Using UPET at the PET-OMat-S level, we calculated the density and volume per atom of 13 crystals that contain nitrogen. The results are tabulated below. The mean atomic mass is derived from the formula alone and is included for reference.

<table>
<tr><th>crystal</th><th>structure</th><th>mean atomic mass (u)</th><th>density (g/cm³)</th><th>volume per atom (Å³)</th></tr>
<tr><td>YGa2N3</td><td>Cmc2_1</td><td>45</td><td>5.527</td><td>13.539</td></tr>
<tr><td>ZrWN2</td><td>P-6m2</td><td>76</td><td>9.790</td><td>12.852</td></tr>
<tr><td>InB3As2N2</td><td>R3m</td><td>41</td><td>5.370</td><td>12.565</td></tr>
<tr><td>Al2Ga5InN8</td><td>I-4m2</td><td>39</td><td>5.454</td><td>11.977</td></tr>
<tr><td>Hf3CN2</td><td>I4/mmm</td><td>96</td><td>13.311</td><td>11.966</td></tr>
<tr><td>Sc5In2N7</td><td>C2/m</td><td>39</td><td>5.484</td><td>11.949</td></tr>
<tr><td>ScAl3Ga4N8</td><td>Pm</td><td>32</td><td>4.593</td><td>11.679</td></tr>
<tr><td>ZrHfNbN3</td><td>P2_1/m</td><td>67</td><td>9.634</td><td>11.625</td></tr>
<tr><td>VGeN2F2</td><td>Pm</td><td>32</td><td>4.538</td><td>11.562</td></tr>
<tr><td>Sc2Al2GaInN6</td><td>P4mm</td><td>34</td><td>5.365</td><td>10.639</td></tr>
<tr><td>Ta2W4CN5</td><td>Cm</td><td>98</td><td>15.378</td><td>10.612</td></tr>
<tr><td>TaMo5N6</td><td>C2/m</td><td>62</td><td>10.115</td><td>10.188</td></tr>
<tr><td>Ti3CrN4</td><td>P4/mmm</td><td>31</td><td>5.546</td><td>9.417</td></tr>
</table>

There is a broad tendency for a higher density to go with a higher mean atomic mass. For Ti3CrN4 and InB3As2N2 the pattern is reversed: Ti3CrN4 has the higher density (5.546 g/cm³ vs 5.370 g/cm³) but the lower mean atomic mass (31 u vs 41 u). InB3As2N2 has the heavier atoms, yet Ti3CrN4 is the denser crystal. This comes from the larger volume per atom of InB3As2N2, 12.565 Å³ against 9.417 Å³.